Listed here are 6 crystals of two elements together with their static permittivity, maximum zone-centre phonon frequency without LO shift, formation energy and refractive index, which were computed with PBE using VASP.

\begin{tabular}{lrrrrr}
\hline
crystal & structure & static relative permittivity & max. phonon at Γ, no LO shift (cm⁻¹) & formation energy (eV/atom) & long-wavelength refractive index \\
\hline
TiO2 & C2/m & 34 & 815 & -3.0769 & 2.5 \\
BaS & rock salt & 15 & 138 & -2.1216 & 2.2 \\
GeO2 & I4\_1/amd & 13 & 769 & -1.5587 & 2.0 \\
Si3N4 & I-43d & 9 & 906 & -0.9997 & 2.2 \\
ZnS & P6\_3mc & 9 & 325 & -0.8031 & 2.4 \\
B6As & R-3m & 8 & 1002 & -0.1704 & 2.8 \\
\hline
\end{tabular}

The formation energy is highest for B6As, at -0.1704 eV/atom, and lowest for TiO2, at -3.0769 eV/atom. In general, a higher formation energy goes along with a lower static permittivity in this set.